**Table of Poisson's ratio, Young's modulus and formation energy for crystals that contain phosphorus**

Calculations with MACE-MPA-0, performed in MACE, yield the Poisson's ratio, Young's modulus and formation energy of the 8 crystals that contain phosphorus listed below. Mean atomic masses are included for reference. They are fixed by the formula and are not calculated quantities.

```
crystal      structure  Poisson's ratio  Young's modulus (GPa)  mean atomic mass (u)  formation energy (eV/atom)
Al2AsPO8           I-4             0.15                  49.12                    24                      -2.498
MnRuP2          Pmc2_1             0.25                 304.46                    54                      -0.634
TiNbPC          P4/mmm             0.27                 291.95                    46                      -0.554
Sc2AlGa3PN5         P3             0.29                 126.11                    36                      -0.951
GaIn4Sb4P           Cm             0.31                  51.12                   105                      -0.137
In5AsP4          I-4m2             0.32                  71.08                    77                      -0.234
Ga5As2P2N          R3m             0.33                  78.63                    57                      -0.261
Ag3PO3             R3c             0.40                  41.59                    58                      -0.919
```

Crystals with a higher Poisson's ratio tend to have a higher mean atomic mass as well. An exception is Sc2AlGa3PN5 compared with MnRuP2. Although Sc2AlGa3PN5 has the higher Poisson's ratio, 0.29 against 0.25, its mean atomic mass of 36 u is lower than the 54 u of MnRuP2. With respect to the Poisson's ratio, the extremes are Ag3PO3 at 0.40 and Al2AsPO8 at 0.15.